Below are electron affinity, ionisation energy and band gap for 9 films that contain oxygen. Every value comes from PBE calculations done in CP2K. Before these calculations, all crystal structures had been relaxed with PBEsol.

```
crystal	crystal structure	film	electron affinity (eV)	ionisation energy (eV)	band gap (eV)
ZrSiO4(100)	I4_1/amd	9.9 Å	3.2	7.50	4.3
ScAlO3(11-20)	R3c	10.1 Å	2.9	6.76	3.9
Ti2GeO6(001)	C2	17.8 Å	3.6	7.00	3.4
Li2TaNbO6(010)	Amm2	9.8 Å	4.6	7.65	3.1
CaMgO4(001)	P2_1/c	7.8 Å	1.4	4.43	3.1
Al2SiO5(001)	Cmcm	4.5 Å	2.3	5.14	2.8
Sr2HfSnO6(100)	I4/m	11.4 Å	3.5	6.14	2.6
HfO2(010)	P2_1/c	10.4 Å	1.7	3.59	1.9
Cs2NiO2(110)	I4/mmm	12.3 Å	2.3	3.47	1.2
```

At the top of the range sits Li2TaNbO6(010), with an electron affinity of 4.6 eV. CaMgO4(001) is at the bottom with 1.4 eV. As a rule, though with exceptions, the electron affinity is larger in crystals whose ionisation energy is higher. Not every pair follows the tendency. The ionisation energy of CaMgO4(001) is higher than that of Cs2NiO2(110) (4.43 eV versus 3.47 eV), while its electron affinity of 1.4 eV is smaller than the 2.3 eV of Cs2NiO2(110).